### Computed transverse speed of sound and lattice parameter c of crystals of space group R-3m that contain selenium

For 9 crystals of space group R-3m that contain selenium the transverse speed of sound and lattice parameter c were computed with PBEsol, using Quantum ESPRESSO 7.5, and the results are listed below.

```
crystal  transverse speed of sound (km/s)  c (Å)
NaSbSe2                               2.2  21.02
NaInSe2                               2.2  20.86
MgCdSe2                               2.5  19.20
LiSbSe2                               2.2  19.32
MgZnSe2                               2.6  18.59
K4SeS                                 2.1  25.80
KYSe2                                 2.4  22.62
NaYSe2                                2.4  20.69
Ge2SeS                                3.1  18.86
```

If you compare transverse speeds of sound and lattice parameters c, the crystals with the higher transverse speeds of sound mostly have the smaller lattice parameters c. KYSe2 and LiSbSe2 are a case where the trend breaks. Although KYSe2 has the higher transverse speed of sound, at 2.4 km/s versus 2.2 km/s, its lattice parameter c is larger, at 22.62 Å versus 19.32 Å. Of all the entries, Ge2SeS comes out with the highest transverse speed of sound (3.1 km/s) and K4SeS with the lowest (2.1 km/s).